# Density, electronic permittivity, mean nearest-neighbour distance and formation energy computed for crystals that contain selenium

I calculated the density, electronic permittivity, mean nearest-neighbour distance and formation energy of 13 crystals that contain selenium with r2SCAN, using the unnamed plane-wave code, and the values are collected in the table below.

| crystal | structure | density (g/cm³) | electronic relative permittivity | mean nearest-neighbour distance (Å) | formation energy (eV/atom) |
|---|---|---|---|---|---|
| Ga4Te2SeS3 | Cm | 4.4 | 6.0 | 2.3687 | -0.6905 |
| CaMg3Se4 | Cm | 3.1 | 4.1 | 2.5989 | -1.5819 |
| AlAgSiTeSe3 | P1 | 4.7 | 6.7 | 2.3988 | -0.5450 |
| MgSiSe3 | R-3 | 4.5 | 8.5 | 2.5021 | -0.7085 |
| RbNaSe | half-Heusler | 2.9 | 3.4 | 3.2701 | -1.1508 |
| CsK3Na4Se4 | P-43m | 2.7 | 3.4 | 3.1780 | -1.1796 |
| Mg3ZnSe2S2 | C2 | 3.2 | 4.4 | 2.4218 | -1.3911 |
| TaCu3Se2S2 | Cmm2 | 5.7 | 6.2 | 2.3506 | -0.6731 |
| Zn3Be3TeSe5 | Cm | 4.9 | 6.2 | 2.3191 | -0.7588 |
| BaNa2SiSe4 | I-42m | 3.9 | 4.5 | 2.5579 | -1.3779 |
| Th4SeS3O4 | I4mm | 8.9 | 6.9 | 2.6069 | -3.3323 |
| Li3TaSe3S | R3m | 3.3 | 3.1 | 2.4009 | -1.2282 |
| CuSeCN | P6_3mc | 3.6 | 4.5 | 1.5082 | 0.2288 |

Of all the crystals here, MgSiSe3 has the highest electronic permittivity, 8.5, and Li3TaSe3S the lowest electronic permittivity, 3.1. As far as I can see, density and electronic permittivity tend to rise together here.

Compare TaCu3Se2S2 with MgSiSe3. The density of TaCu3Se2S2 is 5.7 g/cm³, that of MgSiSe3 4.5 g/cm³, but the electronic permittivity of TaCu3Se2S2, 6.2, is lower than that of MgSiSe3, 8.5. The 3 crystals that contain sodium have a mean electronic permittivity of 3.8. For the others it is 5.7.